### Results for crystals that contain gallium: minimum direct gap, density and mean nearest-neighbour distance

Calculations were carried out with SIESTA at the revPBE+D3 level for 10 crystals that contain gallium. The minimum direct gap, density and mean nearest-neighbour distance obtained are listed below. The column for the mean atomic mass is given by the formula and does not depend on the calculations.

\begin{tabular}{lrrrrr}
\hline
crystal & structure & minimum direct gap (eV) & density (g/cm³) & mean atomic mass (u) & mean nearest-neighbour distance (Å) \\
\hline
Ga2TeSe & R3m & 0.350 & 5.0 & 86.50 & 2.53 \\
GaSe & P-6m2 & 0.593 & 4.8 & 74.35 & 2.48 \\
Ga4SbP3 & P-43m & 0.507 & 4.5 & 61.70 & 2.44 \\
Ga4AsP3 & P-43m & 1.371 & 4.3 & 55.84 & 2.40 \\
Ga7As2P5 & R3m & 1.229 & 4.3 & 56.63 & 2.40 \\
GaS & P-6m2 & 1.474 & 3.8 & 50.89 & 2.37 \\
GaAlN2 & R-3m & 2.838 & 5.8 & 31.18 & 2.06 \\
GaInN2 & R3m & 0.237 & 6.4 & 53.14 & 2.01 \\
AlGaO3 & R3c & 3.788 & 5.2 & 28.94 & 1.89 \\
Ga4GeO8 & C2/m & 2.014 & 5.4 & 36.89 & 1.89 \\
\hline
\end{tabular}

The mean nearest-neighbour distance and the mean atomic mass are found to rise together in most cases. GaS goes against this: its mean nearest-neighbour distance is larger than that of GaInN2 (2.37 Å against 2.01 Å), yet its mean atomic mass is lower (50.89 u against 53.14 u).